Listed here are 6 crystals of space group R-3m together with their band gaps, which were computed with HSEsol using VASP 6.6.1. The geometries were taken from an earlier relaxation with r2SCAN+D3(BJ). The column of mean atomic masses is taken from the formulas and does not come from the calculations.

```
crystal	band gap (eV)	mean atomic mass (u)
Sb2S3	0.7	67.9
SiP	1.0	29.5
Se	0.0	79.0
K2SeBr3Cl3	2.6	55.9
Bi2Te2S	0.7	141.0
As	0.0	74.9
```

There is a general tendency for the band gap to be smaller in crystals whose mean atomic mass is higher. Bi2Te2S and As go against this: Bi2Te2S has the higher mean atomic mass of the two (141.0 u against 74.9 u), yet its band gap is larger (0.7 eV against 0.0 eV).